For 18 crystals that contain chlorine, the formation energy, Fermi velocity and volume per atom were calculated with rev-vdW-DF2, using VASP 6.6.1, and are listed below.

```
crystal   structure  formation energy (eV/atom)  mean Fermi velocity (×10⁵ m/s)  volume per atom (Å³)
FeCl2      fluorite                      −0.461                             0.4                  19.3
FeCl2     CdI2 type                      −0.843                             1.5                  20.3
CrAsCl         P3m1                      −0.291                             1.6                  19.8
NiCl2      fluorite                      −0.215                             1.7                  18.4
CuCl2          C2/m                      −0.637                             1.7                  21.4
AuBNCl         P3m1                       0.633                             1.8                  14.7
HgCl2      fluorite                      −0.493                             1.8                  24.2
VBiCl          P3m1                      −0.424                             1.8                  22.5
FeCoPCl        Pmm2                      −0.161                             2.3                  16.1
Fe2PCl         P4mm                      −0.139                             2.3                  16.7
CrSbCl         P3m1                      −0.294                             2.5                  23.1
TlAuAsCl       P3m1                      −0.141                             3.1                  31.1
HgCl      CsCl type                      −0.228                             4.0                  23.3
SiSbCl         P3m1                      −0.034                             4.1                  25.3
NbBiCl         P3m1                      −0.512                             4.2                  23.4
Au2ICl         Amm2                      −0.017                             4.8                  23.1
HgCl      rock salt                      −0.324                             5.8                  26.1
SnPbSbCl       Amm2                      −0.315                             6.8                  30.2
```

In the table, the Fermi velocity of SnPbSbCl (6.8 ×10⁵ m/s) is the highest, and that of FeCl2 (fluorite) (0.4 ×10⁵ m/s) the lowest. The Fermi velocity and the volume per atom tend to rise together: where the Fermi velocity is higher, the volume per atom is mostly larger as well.

Compared with FeCl2 (CdI2 type), AuBNCl has a higher Fermi velocity (1.8 ×10⁵ m/s against 1.5 ×10⁵ m/s) but a volume per atom that is smaller (14.7 Å³ against 20.3 Å³). This pair runs against the tendency. Splitting the table gives 3 crystals that contain antimony, with a mean Fermi velocity of 4.5 ×10⁵ m/s. The other crystals average 2.6 ×10⁵ m/s.